# Calculated density, density of states near the Fermi level and mean nearest-neighbour distance of crystals of space group C2/m that contain arsenic

The table contains 6 crystals of space group C2/m that contain arsenic. For each crystal it shows the density, density of states near the Fermi level and mean nearest-neighbour distance, calculated with PBEsol in VASP.

| crystal | density (g/cm³) | DOS within 0.2 eV of the Fermi level (states/eV per atom) | mean nearest-neighbour distance (Å) |
|---|---|---|---|
| BaLaPd4As4 | 8.430 | 0.4 | 2.6689 |
| SrLaPd4As4 | 8.228 | 0.4 | 2.6726 |
| CaLaPd4As4 | 7.977 | 0.4 | 2.6520 |
| SrCaPd4As4 | 7.460 | 0.4 | 2.6562 |
| BaNi2As2 | 6.906 | 0.7 | 2.5284 |
| Li3Al2As2 | 2.647 | 0.3 | 2.5200 |

Crystals with a larger mean nearest-neighbour distance mostly have a higher density as well. This is a tendency, not a strict rule. SrLaPd4As4 and BaLaPd4As4 do not follow this tendency. SrLaPd4As4 has the larger mean nearest-neighbour distance (2.6726 Å against 2.6689 Å), but its density is lower (8.228 g/cm³ against 8.430 g/cm³). The largest mean nearest-neighbour distance in the table belongs to SrLaPd4As4 (2.6726 Å), and the smallest to Li3Al2As2 (2.5200 Å).